## Crystals that contain oxygen and their densities of states near the Fermi level

The table lists 11 crystals that contain oxygen together with their densities of states near the Fermi level, as calculated with LDA in CP2K 2026.2. The crystal structures were relaxed beforehand with PBEsol. The mean atomic mass is not a calculated result. It follows directly from the formula.

```
crystal,mean atomic mass (u),DOS within 0.2 eV of the Fermi level (states/eV per atom)
YMg2PO2 (I4/mmm),33.4,0.019
YTlSn2O6 (I-42m),62.7,0.043
La2AlNiO6 (P4/mmm),45.9,0.102
La2NiSnO6 (P4/mmm),55.1,0.150
LaCuO3 (R-3c),50.1,0.267
La2MnFeO6 (R-3),48.5,0.304
Y2Cr2S3O3 (P-4m2),42.6,0.362
YNiO3 (R-3c),39.1,0.405
Ti4In2CO (P-3m1),56.1,0.548
Y2Ti2S3O3 (P-4m2),41.8,0.630
MoO2 (P4_2/mnm),42.6,1.144
```

Knowing the mean atomic mass of a crystal in this table tells us little about its density of states near the Fermi level. The density of states near the Fermi level is highest for MoO2 and lowest for YMg2PO2, with values of 1.144 states/eV per atom and 0.019 states/eV per atom. With a mean atomic mass of 41.8 u for Y2Ti2S3O3 and 42.6 u for MoO2, the two are close, yet the density of states near the Fermi level is 0.630 states/eV per atom for Y2Ti2S3O3 and 1.144 states/eV per atom for MoO2.